Calculations with AM05, performed in SIESTA 5.4.2, provide the effective electron mass, maximum zone-centre phonon frequency without LO shift and effective hole mass of the 12 crystals of four elements tabulated below.

```
crystal      structure  electron mass (mₑ)  max. phonon at Γ, no LO shift (cm⁻¹)  hole mass (mₑ)
MgCd3Te2Se2       P3m1                 0.1                                248.85           0.246
AlGaAu2S4          I-4                 0.1                                425.25           0.296
CdSnPb2Se4         R3m                 0.1                                157.92           0.189
Sc2GaInS6        P-3m1                 0.1                                425.02           0.182
CdPbSeS            R3m                 0.2                                203.62           0.453
Li3LaAsP          P3m1                 0.3                                458.36           0.458
MgPbSeS            R3m                 0.3                                232.79           0.287
Na2AlGaS4          I-4                 0.3                                450.34           0.733
RbMg4As2P       P4/mmm                 0.4                                321.99           0.719
Ba2ScTaO6       P4/mmm                 0.4                                751.82           1.562
Li2TaSbO6          R-3                 0.6                                822.48           2.211
KTiBiO4         P4/nmm                 0.8                                861.19           1.141
```

Ordering the crystals by effective hole mass shows that the maximum zone-centre phonon frequency without LO shift mostly follows. Those with a larger effective hole mass usually have a higher maximum zone-centre phonon frequency without LO shift. Against this tendency, CdPbSeS has a larger effective hole mass than Sc2GaInS6 (0.453 mₑ and 0.182 mₑ) but a lower maximum zone-centre phonon frequency without LO shift (203.62 cm⁻¹ and 425.02 cm⁻¹).